**Calculated change in volume per atom, distance to the site's neighbours and substitution energy of point defects in crystals that contain nitrogen**

The following table gathers 10 point defects in crystals that contain nitrogen, together with their change in volume per atom, distance to the site's neighbours and substitution energy as calculated at the PET-OMat-S level in UPET 0.3.1.

```
crystal	crystal structure	defect	change in volume (%)	mean distance to neighbours (Å)	substitution energy (eV)
PtN2	Pa-3	Te-doped, cell of 24 atoms	4.221	2.24	3.172
ZrTaNb2N4	P3m1	V-doped, cell of 32 atoms	-1.047	2.18	0.463
Mg2SiSnN4	I-4	C-doped, cell of 40 atoms	0.920	1.83	3.716
Mg3BN3	P6_3/mmc	P-doped, cell of 56 atoms	3.594	2.34	2.383
Zn3Si2GeN6	P31m	In-doped, cell of 36 atoms	2.700	2.17	2.561
AlBN2	P3m1	Sc-doped, −2% biaxial strain in the (0001) plane, cell of 32 atoms	1.551	1.95	1.889
TaWMo2N4	P-6m2	Sn-doped, cell of 32 atoms	2.571	2.39	3.833
HfTi3N4	Cmmm	Bi-doped, cell of 32 atoms	4.426	2.36	8.029
TaNbCN	R3m	W-doped, cell of 28 atoms	-0.431	2.24	1.784
Ga2In2AsN3	R3m	Zn-doped, cell of 32 atoms	-2.150	2.11	-0.028
```

The substitution energy ranges from −0.028 eV for Zn-doped Ga2In2AsN3 up to 8.029 eV for Bi-doped HfTi3N4. On the whole, the substitution energy rises along with the change in volume per atom: where the change in volume per atom is larger, the substitution energy is usually higher too. Not every pair follows the trend. Compare P-doped Mg3BN3 and C-doped Mg2SiSnN4: the change in volume per atom is 3.594 % for P-doped Mg3BN3 and 0.920 % for C-doped Mg2SiSnN4, while the substitution energy is 2.383 eV and 3.716 eV, so here the substitution energy is lower for the crystal whose change in volume per atom is larger. Each defect is neutral, and its energy is given relative to atoms exchanged with the pure elements.